### Computed data for crystals of space group R3m: effective hole mass and effective electron mass

For 8 crystals of space group R3m, the table gives the effective hole mass and effective electron mass as calculated with r2SCAN in VASP. The calculations use structures previously relaxed with LDA. The mean atomic mass is not computed but derived from the chemical formula.

| crystal | hole mass (mₑ) | mean atomic mass (u) | electron mass (mₑ) |
|---|---|---|---|
| SiC | 0.606 | 20 | 0.493 |
| HfSi4GeN8 | 0.658 | 34 | 0.360 |
| ZrSnPb2O6 | 0.831 | 72 | 0.351 |
| Ga5AsP4 | 0.233 | 55 | 0.314 |
| Si4GeC5 | 0.505 | 25 | 0.300 |
| MgZnSe2 | 0.383 | 62 | 0.164 |
| Zn2Cd2Te3Se | 0.224 | 102 | 0.132 |
| Zn2Cd2TeSe3 | 0.265 | 90 | 0.101 |

SiC has the largest effective electron mass in the table (0.493 mₑ), and Zn2Cd2TeSe3 has the smallest effective electron mass (0.101 mₑ). A larger effective electron mass mostly goes with a lower mean atomic mass. ZrSnPb2O6 runs against this tendency: its effective electron mass is larger than that of Si4GeC5 (0.351 mₑ vs. 0.300 mₑ), but its mean atomic mass is higher (72 u vs. 25 u). Crystals that contain selenium (3 in the table) average 0.132 mₑ in effective electron mass, the others 0.364 mₑ.